Each row of the table is one of 15 crystals of space group P2_1/c, with its mean nearest-neighbour distance and formation energy as obtained from PBEsol calculations in SIESTA.

| crystal | mean nearest-neighbour distance (Å) | formation energy (eV/atom) |
|---|---|---|
| TiO2 | 1.916 | -3.2095 |
| SrLa2SnO6 | 2.192 | -2.7939 |
| VOF | 2.011 | -2.6117 |
| SiGeO4 | 1.795 | -2.1632 |
| VRuO4 | 1.927 | -1.6997 |
| RbAlBr4 | 2.606 | -1.6817 |
| CsHSO4 | 1.577 | -1.6436 |
| RbInBr4 | 2.768 | -1.4883 |
| Bi2O3 | 2.225 | -1.2096 |
| TaSeN | 2.230 | -0.9390 |
| TiCo2NiSi2 | 2.303 | -0.6519 |
| ZnCuS4 | 2.194 | -0.4558 |
| PdBi | 2.848 | -0.2800 |
| MgNiTe4 | 2.651 | -0.2723 |
| WSe3 | 2.406 | -0.0523 |

Of the crystals in the table, WSe3 has the highest formation energy, at -0.0523 eV/atom, and TiO2 has the lowest, at -3.2095 eV/atom. As a general tendency, the formation energy and the mean nearest-neighbour distance rise together: crystals whose formation energy is higher usually have a larger mean nearest-neighbour distance. This does not hold for CsHSO4 and SrLa2SnO6. Although CsHSO4 has the higher formation energy of the two (-1.6436 eV/atom against -2.7939 eV/atom), its mean nearest-neighbour distance is smaller, at 1.577 Å against 2.192 Å.